Crystals that contain oxygen: maximum zone-centre phonon frequency without LO shift, minimum optical phonon frequency and volume per atom

This table holds calculated values for 14 crystals that contain oxygen. It gives their maximum zone-centre phonon frequency without LO shift, minimum optical phonon frequency and volume per atom. PBEsol in Quantum ESPRESSO was used.

```
crystal,"max. phonon at Γ, no LO shift (cm⁻¹)",min. optical phonon at Γ (cm⁻¹),volume per atom (Å³)
AlInCdO4 (R3m),671.90,68,12.204
VBO4 (Cmmm),906.68,-478,8.170
SiO2 (P1),1179.45,47,17.193
YCuO2 (P6_3/mmc),736.76,36,15.041
MgZn2CdO4 (P3m1),584.42,46,12.841
YTaO4 (P-4m2),664.63,-165,11.186
Mg4ZnO5 (I4/mmm),625.55,130,9.437
CaCdS2O8 (Amm2),1121.55,49,12.406
B2O3 (P3_121),1454.77,114,9.075
K2SrSb2O7 (I4/mmm),727.59,94,14.281
CdGeO3 (R-3c),721.58,60,10.387
LiInO (P4/mmm),367.34,81,13.184
MgPbO2 (P4/nmm),638.57,-97,18.107
SrCaO4 (I422),874.78,162,12.389
```

The largest value of the volume per atom is 18.107 Å³, for MgPbO2. The smallest is 8.170 Å³, for VBO4. The minimum optical phonon frequency and the volume per atom show no clear relation in this table. Negative entries in the phonon table are imaginary frequencies. Where one appears, the structure is not stable in this form. The results say nothing about whether each crystal can be made. Some of them exist only on paper.